The table below lists the maximum gap near the Fermi level and maximum atomic spin moment of 10 arsenic vacancies, all calculated with HSE06 in VASP. These calculations start from structures that had already been relaxed with PBE.

| crystal | crystal structure | defect | max. gap near the Fermi level (eV) | max. spin moment of an atom (μB) |
|---|---|---|---|---|
| Al5As4P | R3m | As vacancy (site 1 of 4), cell of 29 atoms | 0.8 | 0.082 |
| In3AsP2 | I-4m2 | As vacancy, cell of 29 atoms | 0.3 | 0.055 |
| InAs | Imm2 | As vacancy, +2.25% biaxial strain in the (110) plane, cell of 31 atoms | 0.5 | 0.041 |
| Al3As2P | Cm | As vacancy (site 3 of 4), cell of 35 atoms | 0.7 | 0.061 |
| Al3Ga3SbAs5 | P3m1 | As vacancy (site 2 of 5), cell of 35 atoms | 0.4 | 0.074 |
| GaInSbAs | R3m | As vacancy, cell of 27 atoms | 0.7 | 0.061 |
| Al4AsP3 | Amm2 | As vacancy, −1% biaxial strain in the (001) plane, cell of 31 atoms | 1.1 | 0.076 |
| AlGa4As4P | R3m | As vacancy (site 3 of 4), cell of 29 atoms | 0.6 | 0.140 |
| Be2SiGeAs4 | I-4 | As vacancy, cell of 31 atoms | 0.4 | 0.154 |
| Al4As3P | Amm2 | As vacancy (site 2 of 2), cell of 31 atoms | 0.9 | 0.073 |

There is no obvious connection between the maximum atomic spin moment and the maximum gap near the Fermi level across these crystals. The As vacancy in Al3Ga3SbAs5 and the As vacancy in Al4As3P are close in maximum atomic spin moment (0.074 μB compared with 0.073 μB) while their maximum gap near the Fermi level values, 0.4 eV and 0.9 eV, are well apart.